We calculated the Debye temperature, formation energy, mean nearest-neighbour distance and lattice parameter c of 9 crystals of space group Cc that contain nitrogen with PET-OMat-S, using UPET 0.3.1. The values are collected below.

```
crystal   elastic Debye temperature (K)  formation energy (eV/atom)  mean nearest-neighbour distance (Å)  c (Å)
Ge2SnN4                             498                       0.106                                1.881   6.14
HfGe2N4                             499                      −0.535                                1.868   5.90
Ge2SiN4                             721                      −0.378                                1.792   5.84
Hf2SiN4                             430                      −1.388                                1.884   5.75
RuWN2                               394                       0.082                                2.046   5.69
YAlGaN3                             535                      −1.161                                1.972   5.23
ZnInSiN3                            556                      −0.512                                1.863   5.23
MgMnZnN3                            512                      −0.353                                1.864   5.15
YZnSiN3                             534                      −1.077                                1.875   5.13
```

Ge2SiN4 has the highest Debye temperature, at 721 K. RuWN2 has the lowest, at 394 K. The Debye temperature and the mean nearest-neighbour distance tend to move in opposite directions: where the Debye temperature is higher, the mean nearest-neighbour distance is usually smaller. YAlGaN3 and HfGe2N4 break the pattern. YAlGaN3 has the higher Debye temperature, 535 K to 499 K, but its mean nearest-neighbour distance is larger, 1.972 Å to 1.868 Å. Among the 3 crystals that contain germanium, the Debye temperature averages 573 K. The other crystals average 494 K.